### A table of volume per atom and basal-plane lattice thermal conductivity at 300 K for crystals that contain oxygen

Below are calculated values of the volume per atom and basal-plane lattice thermal conductivity at 300 K for 10 crystals that contain oxygen, obtained with PET-OMat-S in UPET. The column of mean atomic masses is derived from the formulas, not from the calculations.

| crystal | structure | volume per atom (Å³) | basal-plane lattice thermal conductivity at 300 K (W/(m K)) | mean atomic mass (u) |
|---|---|---|---|---|
| KTaO3 | R-3 | 15.810 | 4 | 54 |
| BiVO4 | I4_1/amd | 14.857 | 1 | 54 |
| Ba2ZrTiO6 | P4mm | 14.226 | 5 | 51 |
| CdSnO3 | R-3 | 13.615 | 6 | 56 |
| CuScO2 | P6_3/mmc | 13.061 | 18 | 35 |
| TaAgO3 | R-3c | 12.425 | 4 | 67 |
| ZnAlInO4 | R3m | 11.609 | 21 | 39 |
| MgHfO3 | R3c | 11.604 | 10 | 50 |
| LiTaO3 | R3c | 10.826 | 5 | 47 |
| LiGaO2 | I4_1/amd | 9.048 | 8 | 27 |

ZnAlInO4 stands out with the highest basal-plane lattice thermal conductivity at 300 K, 21 W/(m K), whereas the lowest value, 1 W/(m K), is found for BiVO4. On the whole, crystals with a higher basal-plane lattice thermal conductivity at 300 K tend to have a lower mean atomic mass, although the trend is not without exceptions. A counterexample is ZnAlInO4, whose basal-plane lattice thermal conductivity at 300 K (21 W/(m K)) is higher than that of LiGaO2 (8 W/(m K)) but whose mean atomic mass (39 u) is higher than the value for LiGaO2 (27 u). Taken as a group, the 3 crystals that contain tantalum average 4 W/(m K) in basal-plane lattice thermal conductivity at 300 K, against 10 W/(m K) for all other entries.